The formation energy, density and volume per atom given here for 9 crystals that contain phosphorus were obtained by calculation, using PET-MAD-S 1.6 as implemented in UPET. The mean atomic mass depends only on the formula and is listed for reference, not as a calculated result.

```json
[
  {"crystal": "Al2Ga3InAs4P2 (Pm)", "formation energy (eV/atom)": -0.506, "density (g/cm³)": 4.473, "mean atomic mass (u)": 62, "volume per atom (Å³)": 22.881},
  {"crystal": "Hg2GeSnAs3P (P1)", "formation energy (eV/atom)": -0.021, "density (g/cm³)": 6.743, "mean atomic mass (u)": 106, "volume per atom (Å³)": 26.111},
  {"crystal": "AlGa7As5P3 (Pm)", "formation energy (eV/atom)": -0.488, "density (g/cm³)": 4.670, "mean atomic mass (u)": 61, "volume per atom (Å³)": 21.837},
  {"crystal": "ScTaP2 (P3m1)", "formation energy (eV/atom)": -1.191, "density (g/cm³)": 6.868, "mean atomic mass (u)": 72, "volume per atom (Å³)": 17.399},
  {"crystal": "NaLiAsPN4 (I-4)", "formation energy (eV/atom)": -0.526, "density (g/cm³)": 3.667, "mean atomic mass (u)": 24, "volume per atom (Å³)": 10.861},
  {"crystal": "In2BiP (R3m)", "formation energy (eV/atom)": -0.137, "density (g/cm³)": 6.166, "mean atomic mass (u)": 117, "volume per atom (Å³)": 31.615},
  {"crystal": "Zn3P2 (Pn-3m)", "formation energy (eV/atom)": -0.102, "density (g/cm³)": 4.771, "mean atomic mass (u)": 52, "volume per atom (Å³)": 17.967},
  {"crystal": "GeP3 (R-3m)", "formation energy (eV/atom)": 0.040, "density (g/cm³)": 3.844, "mean atomic mass (u)": 41, "volume per atom (Å³)": 17.879},
  {"crystal": "AlGa3As2P2 (R3m)", "formation energy (eV/atom)": -0.518, "density (g/cm³)": 4.317, "mean atomic mass (u)": 56, "volume per atom (Å³)": 21.535}
]
```

Of all crystals in the table, In2BiP has the largest volume per atom (31.615 Å³) and NaLiAsPN4 the smallest (10.861 Å³). Crystals with a larger volume per atom mostly have a higher mean atomic mass as well, though not in every case. AlGa3As2P2 and ScTaP2 go against this tendency. The volume per atom of AlGa3As2P2 (21.535 Å³) is larger than that of ScTaP2 (17.399 Å³), yet its mean atomic mass (56 u) is lower than the mean atomic mass of ScTaP2 (72 u).